# Maximum shift of a host atom and density of states near the Fermi level for a set of lanthanum vacancies

For 15 lanthanum vacancies, maximum shift of a host atom and density of states near the Fermi level were calculated with r2SCAN using the unnamed code. The results are given below.

| crystal | crystal structure | defect | max. shift of a host atom (Å) | DOS within 0.4 eV of the Fermi level (states/eV per atom) |
|---|---|---|---|---|
| LaY | R3m | La vacancy (site 1 of 3), cell of 23 atoms | 0.070 | 1.522 |
| LaCo2Ge | R-3m | La vacancy, cell of 31 atoms | 0.266 | 1.035 |
| La5Sb3 | P6_3/mcm | La vacancy (8-fold site), cell of 31 atoms | 0.190 | 0.954 |
| La5Sn3 | P6_3/mcm | La vacancy (15-fold site), cell of 31 atoms | 0.296 | 0.890 |
| La3Pt3Bi4 | I-43d | La vacancy, cell of 39 atoms | 0.187 | 0.758 |
| Ca3La3Pb2 | R-3m | La vacancy, cell of 31 atoms | 0.391 | 0.756 |
| La8Pt5Ir | I-4 | La vacancy (next to 3 Pt), cell of 27 atoms | 0.568 | 0.736 |
| La3AlO | Pm-3m | La vacancy, cell of 39 atoms | 0.145 | 0.622 |
| CaLaSn | P6_3/mmc | La vacancy, cell of 35 atoms | 0.536 | 0.584 |
| LaRh3B2 | P6/mmm | La vacancy, cell of 35 atoms | 0.512 | 0.390 |
| LaIr3Ge2 | P6/mmm | La vacancy, cell of 35 atoms | 0.309 | 0.380 |
| LaGa3Cu | I4mm | La vacancy, cell of 24 atoms | 0.106 | 0.359 |
| LaIr3B2 | P6/mmm | La vacancy, cell of 35 atoms | 0.395 | 0.358 |
| LaSb | rock salt | La vacancy, cell of 31 atoms | 0.049 | 0.341 |
| LaH2 | fluorite | La vacancy, cell of 47 atoms | 0.306 | 0.286 |

No clear relation between density of states near the Fermi level and maximum shift of a host atom is seen in this table. The La vacancy in La8Pt5Ir has the largest maximum shift of a host atom, at 0.568 Å. The La vacancy in LaSb has the smallest, at 0.049 Å.

The La vacancy in LaGa3Cu and the La vacancy in LaIr3B2 are nearly matched in density of states near the Fermi level, at 0.359 states/eV per atom and 0.358 states/eV per atom. Their maximum shift of a host atom values, 0.106 Å and 0.395 Å, are not. Of the crystals listed, 3 contain iridium. Their mean maximum shift of a host atom is 0.424 Å, against 0.255 Å for the others.